## Computed values of band gaps for crystals that contain tellurium

This table holds calculated band gaps for 9 crystals that contain tellurium. I ran the calculations in VASP at the r2SCAN+D4 level. The structures used here were relaxed beforehand with PBE+D3(BJ). The mean atomic mass in the table is not a calculated result. It follows from the formula.

| crystal | structure | mean atomic mass (u) | band gap (eV) |
|---|---|---|---|
| In2Te3 | P-3m1 | 122.49 | 0.00 |
| GaTe | P6_3/mmc | 98.66 | 0.25 |
| Ga2TeSe | R3m | 86.50 | 0.64 |
| Cd2AsPTe6 | Cm | 109.63 | 0.22 |
| In3SbTe6 | R3m | 123.18 | 0.00 |
| InSb3Te3Se3 | Cm | 109.98 | 0.15 |
| GaTe | R3m | 98.66 | 0.34 |
| Sb4Te3Se3 | C2/m | 110.68 | 0.00 |
| Hg2Sb2Te5 | P-3m1 | 142.52 | 0.00 |

Where the mean atomic mass is higher, the band gap tends to be smaller. I split the table into the 3 crystals that contain gallium and the others. The mean band gap is 0.41 eV for the first group and 0.06 eV for the second.